Below are the density of states near the Fermi level and mean nearest-neighbour distance of 7 films with (110) faces. All values were calculated with PBEsol in CP2K.

| crystal | crystal structure | film | DOS within 0.2 eV of the Fermi level (states/eV per atom) | mean nearest-neighbour distance (Å) |
|---|---|---|---|---|
| B7Sb2As5(110) | – | 12 Å, Sb at the surface | 0.069 | 2.0650 |
| TiNbC2(110) | P4/mmm | 8.8 Å | 0.227 | 2.1192 |
| AlPt(110) | CsCl type | 8.6 Å | 0.393 | 2.5801 |
| MoC(110) | zinc blende | 14.8 Å | 0.598 | 1.9985 |
| LaSe(110) | rock salt | 10.6 Å | 0.672 | 2.9705 |
| SrCd(110) | – | 11 Å, Sr at the surface | 0.884 | 3.3665 |
| Ti2AlGa(110) | Pmmm | 6.9 Å | 1.113 | 2.7364 |

Of all entries, the density of states near the Fermi level was highest for Ti2AlGa(110) (1.113 states/eV per atom) and lowest for B7Sb2As5(110) (0.069 states/eV per atom). As a tendency, crystals with a higher density of states near the Fermi level also showed a larger mean nearest-neighbour distance. A counterexample was MoC(110) compared with TiNbC2(110). Its density of states near the Fermi level of 0.598 states/eV per atom exceeded the 0.227 states/eV per atom of TiNbC2(110), but its mean nearest-neighbour distance of 1.9985 Å was smaller than the 2.1192 Å of TiNbC2(110).